Calculated interlayer binding energy, minimum direct gap and layer spacing of sheets that contain platinum

We report the interlayer binding energy, minimum direct gap and layer spacing of 6 sheets that contain platinum. Every value results from a calculation with PBE+D3(BJ) in VASP.

\begin{tabular}{lrrrr}
\hline
crystal & form & binding energy of the two layers (J/m²) & minimum direct gap (eV) & layer spacing (Å) \\
\hline
PtS2 & turned 180°, S over S & 0.261 & 1.51 & 6.0109 \\
PtO2 & parallel, O over O & 0.265 & 1.99 & 4.8450 \\
PtSe2 & turned 180°, Se over Se & 0.277 & 1.05 & 6.2437 \\
PtTe2 & parallel, Te over Te & 0.295 & 0.53 & 6.5846 \\
PtTeSe & parallel, Te over Se & 0.308 & 0.61 & 6.3283 \\
PtSeS & parallel, S over Pt & 0.433 & 1.15 & 5.4673 \\
\hline
\end{tabular}

PtO2 has the largest minimum direct gap in the table (1.99 eV), and PtTe2 has the smallest minimum direct gap (0.53 eV). A larger layer spacing mostly goes with a smaller minimum direct gap in this set. One exception is PtS2: its layer spacing is larger than that of PtSeS (6.0109 Å against 5.4673 Å), yet its minimum direct gap is larger (1.51 eV against 1.15 eV).